## Computed maximum gap near the Fermi level and maximum shift of a host atom for scandium interstitials

The table we put together listed the maximum gap near the Fermi level and maximum shift of a host atom of 10 scandium interstitials, all calculated with PBEsol in VASP.

| crystal | crystal structure | defect | max. gap near the Fermi level (eV) | max. shift of a host atom (Å) |
|---|---|---|---|---|
| La2YScO6 | Amm2 | Sc interstitial, cell of 31 atoms | 2.83 | 0.22 |
| ScAlCO | P6_3mc | Sc interstitial, cell of 33 atoms | 1.04 | 0.25 |
| RbMg4ScAs4 | P2/m | Sc interstitial, cell of 31 atoms | 0.30 | 0.30 |
| ScGa2InO6 | P-3m1 | Sc interstitial, cell of 31 atoms | 1.67 | 0.41 |
| YScN2 | P4/mmm | Sc interstitial, cell of 33 atoms | 0.45 | 0.56 |
| Sc2GaInO6 | R3 | Sc interstitial, cell of 41 atoms | 2.30 | 0.66 |
| Ba2ScCuO4 | P4/mmm | Sc interstitial, cell of 33 atoms | 0.78 | 0.86 |
| MgSc2S4 | spinel | Sc interstitial, cell of 29 atoms | 1.29 | 1.84 |
| ScAl2GaN4 | Cm | Sc interstitial, cell of 33 atoms | 1.09 | 2.57 |
| ScInO3 | R32 | Sc interstitial, cell of 41 atoms | 1.88 | 3.02 |

Put side by side, maximum gap near the Fermi level and maximum shift of a host atom showed no clear relation for these crystals.